# Computed net spin moments per atom for a set of crystals that contain vanadium

The table lists the net spin moments per atom of 12 crystals that contain vanadium, calculated with PW91 in FLEUR. All calculations use structures previously relaxed with PBE. The mean atomic mass is not a calculated result. It follows from the chemical formula.

```
crystal	structure	net moment per atom (μB)	mean atomic mass (u)
VO2	rutile	0.33	28
VO2	P4_2/mnm	0.33	28
V2O3	R-3c	0.45	30
SrVO3	cubic perovskite	0.06	37
V4GeS8	F-43m	0.31	41
BaVO3	cubic perovskite	0.07	47
Zr3VN4	Pm-3m	0.00	48
ZrTi2TaVN5	Imm2	0.10	49
VWO4	Cmmm	0.36	50
V8CoNi3	Pm-3m	0.00	54
VCo2Ge	Heusler	0.75	60
HfVN2	P-3m1	0.29	64
```

No clear relation between net spin moment per atom and mean atomic mass appears in this table.